Calculations with SevenNet-l3i5 in SevenNet gave the mean nearest-neighbour distance and Poisson's ratio of 16 crystals of space group P3m1, which the table reports. The mean atomic mass requires no calculation. It is fixed by the formula.

| crystal | mean atomic mass (u) | mean nearest-neighbour distance (Å) | Poisson's ratio |
|---|---|---|---|
| GaIn2Sb3 | 110.77 | 2.79 | 0.3251 |
| Mn4Hg2TeSe5 | 95.28 | 2.61 | 0.3992 |
| Cd5HgSe3S3 | 91.31 | 2.61 | 0.3667 |
| ScCuTe2 | 90.93 | 2.67 | 0.3646 |
| Ta2NbCN2 | 82.47 | 2.24 | 0.2895 |
| Ga3SbAs2 | 80.13 | 2.51 | 0.2908 |
| ZrAlWC | 78.51 | 2.35 | 0.3173 |
| HfMoCN | 75.11 | 2.23 | 0.3261 |
| Ga2InAs2N | 69.69 | 2.26 | 0.4116 |
| Al5Ni2Cu2Pt | 57.45 | 2.43 | 0.3744 |
| Al2Ga4As3P3 | 54.21 | 2.42 | 0.2854 |
| NbCrC | 52.30 | 2.05 | 0.3883 |
| MgZn2SeS2 | 49.69 | 2.39 | 0.3441 |
| ScInN2 | 46.95 | 2.14 | 0.3435 |
| Mg6TeS5 | 36.14 | 2.49 | 0.3399 |
| AlGaPN | 35.42 | 2.04 | 0.3462 |

- The mean nearest-neighbour distance and the mean atomic mass tend to rise together: where the mean nearest-neighbour distance is larger, the mean atomic mass is mostly higher as well.
- The tendency does not hold for Mg6TeS5 compared with HfMoCN. Although the mean nearest-neighbour distance of Mg6TeS5 is larger, at 2.49 Å against 2.23 Å, its mean atomic mass of 36.14 u is lower than the 75.11 u of HfMoCN.
- The comparison of Al5Ni2Cu2Pt with Ta2NbCN2 gives a further exception. Although the mean nearest-neighbour distance of Al5Ni2Cu2Pt is larger (2.43 Å against 2.24 Å), its mean atomic mass is lower than that of Ta2NbCN2 (57.45 u against 82.47 u).

Whether each of these crystals can be made is not settled by such calculations, and some of them exist only on paper.